The table holds calculated mean nearest-neighbour distance, surface energy and band gap of 12 films with (110) faces that contain selenium. Method: PBEsol. Program: GPAW.

```
crystal           crystal structure    film  mean nearest-neighbour distance (Å)  surface energy (J/m²)  band gap (eV)
GeSnTeSe(110)                  P4mm  11.8 Å                               2.6711                   0.22           0.56
HfTiSe4(110)               I4_1/amd   6.2 Å                               2.4587                   0.23           0.89
GaInTl2Se4(110)                P2/m  17.0 Å                               2.6392                   0.26           0.20
SnSeS(110)                   I4_1md   7.9 Å                               2.5598                   0.34           0.69
ScCuSe2(110)                  I-42d   6.0 Å                               2.3767                   0.38           1.16
ZnSe(110)               zinc blende  12.0 Å                               2.4037                   0.42           1.72
Pb5TeSe4(110)                  C2/m   8.2 Å                               2.8373                   0.43           0.91
GaCuSe2(110)                  I-42d  11.9 Å                               2.3749                   0.43           0.91
MgZnSe2(110)                  I-42d   8.2 Å                               2.4305                   0.45           2.33
LiGaSe2(110)                  I-42d   8.3 Å                               2.4007                   0.45           2.34
GeSe2(110)                    I-42d  10.2 Å                               2.3158                   0.52           1.37
Cs2PdPt2Se4(110)               Fmmm   8.6 Å                               2.6764                   0.83           0.00
```

The mean nearest-neighbour distance is largest for Pb5TeSe4(110) (2.8373 Å) and smallest for GeSe2(110) (2.3158 Å). Crystals with a larger band gap mostly have a smaller mean nearest-neighbour distance. MgZnSe2(110) does not follow this. Its band gap is larger than that of GaCuSe2(110), 2.33 eV against 0.91 eV. Yet its mean nearest-neighbour distance is larger: 2.4305 Å against 2.3749 Å.